Volume per atom and density of crystals of two elements

In this section we compare 9 crystals of two elements. With r2SCAN in the unnamed code, we calculate their volume per atom and density, which the table lists. The mean atomic mass does not come from the calculations. It follows directly from the chemical formula.

```
crystal   structure  volume per atom (Å³)  density (g/cm³)  mean atomic mass (u)
TaTe2          Pa-3                 26.86            8.987                 145.4
Hf3O           R-3c                 17.14           13.358                 137.9
In6Ni        P4/mmm                 23.43            7.568                 106.8
GaTe      rock salt                 25.16            6.512                  98.7
VZn3     Cu3Au type                 13.51            7.595                  61.8
Ga2O3          Pbcn                  9.38            6.634                  37.5
Li7Sn2         Cmmm                 17.71            2.979                  31.8
Al7Ni          Fmmm                 14.84            3.463                  30.9
CO2           I-42d                  7.56            3.223                  14.7
```

As a rule, the table shows a higher mean atomic mass for crystals whose density is higher. The trend breaks for Hf3O and TaTe2. Although the density of Hf3O is higher (13.358 g/cm³, compared with 8.987 g/cm³ for TaTe2), the mean atomic mass of Hf3O is lower (137.9 u, compared with 145.4 u). Although its atoms are heavier, TaTe2 is less dense than Hf3O because each atom occupies more space (26.86 Å³ compared with 17.14 Å³). Density equals mean atomic mass over volume per atom, so this difference decides the result. The density ranges from 2.979 g/cm³ for Li7Sn2 up to 13.358 g/cm³ for Hf3O. With a density of 6.512 g/cm³ for GaTe and 6.634 g/cm³ for Ga2O3, the two crystals are almost equal in this respect, yet the mean atomic mass is 98.7 u for GaTe and 37.5 u for Ga2O3.